Crystals of space group P4/mmm, c-axis product of resistivity and mean free path, basal-plane Drude plasma energy and elastic constant C33

Calculated c-axis product of resistivity and mean free path, basal-plane Drude plasma energy and elastic constant C33 for 14 crystals of space group P4/mmm (PBE, VASP). Mean atomic mass comes straight from the formula, not from the calculations.

| crystal | mean atomic mass (u) | c-axis product of resistivity and mean free path (×10⁻¹⁶ Ω m²) | basal-plane Drude plasma energy (eV) | C33 (GPa) |
|---|---|---|---|---|
| NbAlRu2 | 80.5 | 39.75 | 4.269 | 396.4 |
| HfTiC2 | 62.6 | 24.32 | 3.454 | 509.4 |
| Al2CuRu | 54.6 | 12.37 | 5.746 | 227.2 |
| Fe2PdPt | 103.3 | 12.01 | 6.512 | 275.3 |
| Al2CoCu | 44.1 | 11.05 | 5.786 | 165.0 |
| Zr2CN | 52.1 | 10.80 | 5.851 | 497.6 |
| TiAl2Ag | 52.4 | 10.25 | 3.891 | 149.9 |
| Al2CuIr | 77.4 | 8.90 | 4.993 | 197.5 |
| TiVC2 | 30.7 | 8.20 | 4.613 | 602.9 |
| ZnPd | 85.9 | 7.58 | 6.042 | 160.9 |
| ZnNi | 62.0 | 6.59 | 5.337 | 173.3 |
| HfTiN2 | 63.6 | 6.32 | 7.757 | 593.5 |
| TaCo2Ru | 100.0 | 5.79 | 4.820 | 368.8 |
| TiCrCN | 31.5 | 5.66 | 3.827 | 507.1 |

- Range of elastic constant C33: from 149.9 GPa for TiAl2Ag up to 602.9 GPa for TiVC2.
- In this table the elastic constant C33 and the mean atomic mass show no clear relation.
- For the 4 entries that contain carbon, the mean elastic constant C33 comes to 529.2 GPa, against 270.8 GPa for the others.